Listed here are 14 crystals that contain copper with their electron–phonon coupling constant, maximum zone-centre phonon frequency without LO shift and minimum optical phonon frequency, calculated at the r2SCAN level using the unnamed plane-wave code.

| crystal | structure | electron–phonon coupling λ | max. phonon at Γ, no LO shift (cm⁻¹) | min. optical phonon at Γ (cm⁻¹) |
|---|---|---|---|---|
| Al2NiCu | P4/mmm | 0.227 | 361 | 156.61 |
| Al2CoCu | Heusler | 0.355 | 337 | 165.41 |
| Cu2Au | cubic Laves | 0.306 | 334 | 57.52 |
| AlCu | WC type | 0.225 | 320 | 182.48 |
| TaAlNiCu | P4mm | 0.627 | 313 | 137.95 |
| MgCu2 | cubic Laves | 0.240 | 307 | 111.51 |
| TiAlCuW | F-43m | 0.277 | 297 | 164.88 |
| Cu2Ir | CdI2 type | 0.334 | 252 | 90.67 |
| InNi2Cu | I4/mmm | 0.134 | 249 | 146.77 |
| CuW | P4/mmm | 0.728 | 246 | 157.85 |
| CuIr | WC type | 0.551 | 244 | 103.61 |
| CuSn | NiAs type | 0.349 | 231 | 109.12 |
| InCu2Sb | P-6m2 | 0.319 | 227 | 105.66 |
| Cu3Au | Cu3Au type | 0.156 | 216 | 119.87 |

The electron–phonon coupling constant does not follow the minimum optical phonon frequency in any evident way here. Al2NiCu and CuW are almost alike in minimum optical phonon frequency, at 156.61 cm⁻¹ and 157.85 cm⁻¹, while their electron–phonon coupling constant differs clearly, being 0.227 for Al2NiCu and 0.728 for CuW.